## Table of outward shift of the neighbours and defect formation energy for indium vacancies

Each row gives one of 9 indium vacancies. The columns hold the outward shift of the neighbours and defect formation energy, as calculated with MACE-MPA-0+D3(BJ) in MACE.

```
crystal     crystal structure                                      defect  mean outward shift of neighbours (Å)  defect formation energy (eV)
ScInN2                   Amm2  In vacancy (site 3 of 3), cell of 23 atoms                                  0.11                           3.3
GaIn2As3                I-4m2                In vacancy, cell of 29 atoms                                 −0.39                           1.9
InAs              zinc blende                In vacancy, cell of 31 atoms                                 −0.33                           1.5
GaIn3Te4                 P3m1  In vacancy (site 1 of 3), cell of 31 atoms                                 −0.60                           1.8
In5SbP4                   I-4  In vacancy (next to 4 P), cell of 29 atoms                                 −0.24                           2.7
GaIn3P4                    Cm  In vacancy (site 2 of 3), cell of 31 atoms                                 −0.28                           2.6
GaIn4As5                  R3m  In vacancy (site 2 of 4), cell of 29 atoms                                 −0.40                           2.3
AlIn6As5P2                 Cm  In vacancy (site 6 of 6), cell of 27 atoms                                 −0.39                           2.4
Ga3In4As7                 R3m  In vacancy (site 2 of 4), cell of 41 atoms                                 −0.45                           2.2
```

A higher defect formation energy usually goes with a larger outward shift of the neighbours here. This is a tendency, not a strict rule. The In vacancy in GaIn4As5 and the In vacancy in InAs do not fit the tendency. The defect formation energy is 2.3 eV for the In vacancy in GaIn4As5 and 1.5 eV for the In vacancy in InAs. The outward shift of the neighbours is −0.40 Å for the In vacancy in GaIn4As5 and −0.33 Å for the In vacancy in InAs, so the outward shift of the neighbours of the In vacancy in GaIn4As5 is smaller. The In vacancy in ScInN2 has the highest defect formation energy in the table, at 3.3 eV. The In vacancy in InAs has the lowest, at 1.5 eV. Split the table into the 5 crystals that contain arsenic and the rest. The mean defect formation energy is 2.1 eV for the first group and 2.6 eV for the second. Defect energies refer to neutral defects. The reference for added or removed atoms is the pure elements.